I've put the gap between filled and empty levels and maximum atomic spin moment of 10 point defects in crystals that contain chlorine into the table below. The figures come from HSE06 calculations run in VASP 6.6.1. These calculations start from structures relaxed earlier with PBEsol.

```
crystal       crystal structure                                                                                       defect  gap between filled and empty levels (eV)  max. spin moment of an atom (μB)
Li4H8Br3ClO4                 Pm                                                                                     12.5% Ni                                     2.876                             0.932
La2Br3Cl3                    Pm                                                                                     8.33% Se                                     1.727                             0.510
Cr2Cl3F3                      –                                                                                25% Co, sheet                                     1.504                             3.112
ScTeCl                        –                                                                              8.33% Si, sheet                                     1.502                             0.236
TiCdCl6                       –                                                            Nb-doped, sheet, cell of 32 atoms                                     0.992                             0.743
PbCl2                         –                                                                              4.17% Te, sheet                                     0.833                             0.415
Sr2SbCl                    P3m1                                                   Sr vacancy (6-fold site), cell of 35 atoms                                     0.562                             0.227
RbKTiCl6                  F-43m                                                            Rb interstitial, cell of 37 atoms                                     0.294                             0.480
Cs2SnI3Cl3                  R3m                                                   Cs vacancy (site 1 of 2), cell of 35 atoms                                     0.111                             0.071
Li4BrCl3                   C2/m  Li vacancy (next to 1 Br and 5 Cl), +3% biaxial strain in the (001) plane, cell of 31 atoms                                     0.000                             0.214
```

The gap between filled and empty levels is largest for Li4H8Br3ClO4 with 12.5% Ni, at 2.876 eV, and smallest for the Li vacancy in Li4BrCl3, at 0.000 eV. The table suggests that the gap between filled and empty levels tends to be larger in crystals whose maximum atomic spin moment is larger, at least as a rule. The trend breaks down for the Rb interstitial in RbKTiCl6 and ScTeCl with 8.33% Si. Although the Rb interstitial in RbKTiCl6 has the larger maximum atomic spin moment of the two (0.480 μB and 0.236 μB), its gap between filled and empty levels is smaller than that of ScTeCl with 8.33% Si (0.294 eV and 1.502 eV).